## Calculated maximum zone-centre phonon frequency without LO shift and formation energy for crystals that contain chlorine

Here you will find 11 crystals that contain chlorine, each with its maximum zone-centre phonon frequency without LO shift and formation energy as calculated in UPET at the PET-MAD-S 1.6 level.

```
crystal             max. phonon at Γ, no LO shift (cm⁻¹)  formation energy (eV/atom)
InTl2Cl3 (Cmmm)                                   129.01                     -1.1097
Ag4Br3Cl (Pm-3m)                                  134.47                     -0.5609
Cs2NaCl3 (P-3m1)                                  182.71                     -2.1497
Ca5Br8Cl2 (P4/n)                                  230.18                     -2.4645
KPb2PCl2 (P-6m2)                                  237.19                     -1.0898
MgZnCl4 (I4_1/amd)                                276.87                     -1.3355
Cs2YAgCl6 (P4/mmm)                                291.62                     -2.1309
LiInAsCl (P-6m2)                                  297.09                     -0.5292
Mg2PCl (P-6m2)                                    347.74                     -1.1281
Cs4SnPCl3 (P-6m2)                                 382.49                     -1.3694
K2HgCl2F2 (I4/mmm)                                418.13                     -1.9291
```

Of all the crystals listed, K2HgCl2F2 comes out with the highest maximum zone-centre phonon frequency without LO shift (418.13 cm⁻¹), while InTl2Cl3 has the lowest (129.01 cm⁻¹). In this table, the maximum zone-centre phonon frequency without LO shift and the formation energy show no clear relation. With a maximum zone-centre phonon frequency without LO shift of 291.62 cm⁻¹, Cs2YAgCl6 is very close to LiInAsCl at 297.09 cm⁻¹. In formation energy, however, the two are well apart, at -2.1309 eV/atom and -0.5292 eV/atom.